For 11 crystals of space group Fm-3m, the minimum optical phonon frequency, volume per atom and maximum zone-centre phonon frequency without LO shift were calculated in GPAW 26.7.0 with PBE, and the table collects the results.

| crystal | min. optical phonon at Γ (cm⁻¹) | volume per atom (Å³) | max. phonon at Γ, no LO shift (cm⁻¹) |
|---|---|---|---|
| Li3Ag | 162.78 | 16.940 | 351 |
| TaNb3 | 144.05 | 18.114 | 203 |
| Sr2FeH6 | 136.15 | 11.488 | 1643 |
| Cs2NaBiF6 | 40.78 | 20.362 | 427 |
| Cs2InAgCl6 | 31.65 | 30.167 | 257 |
| Sr3Cd | 28.88 | 41.793 | 111 |
| Cs2InCuBr6 | −59.15 | 32.767 | 146 |
| Cs2RbYF6 | −66.13 | 23.472 | 464 |
| Ba2ZnSO6 | −67.79 | 12.434 | 610 |
| KNaZn2F6 | −101.80 | 13.668 | 519 |
| ScTaPb2Se6 | −116.80 | 27.100 | 273 |

Sr3Cd had the largest volume per atom, 41.793 Å³, and Sr2FeH6 the smallest, 11.488 Å³. Where the maximum zone-centre phonon frequency without LO shift was higher, the volume per atom was usually smaller. Cs2RbYF6 and Li3Ag went against this. Cs2RbYF6 had the higher maximum zone-centre phonon frequency without LO shift, 464 cm⁻¹ against 351 cm⁻¹, but its volume per atom, 23.472 Å³, was larger than the 16.940 Å³ of Li3Ag. Any negative value in the table of phonon frequencies represented an imaginary frequency and showed that the structure was unstable in this form. Whether all of these crystals can be made was not settled by the calculations, and some are known only on paper.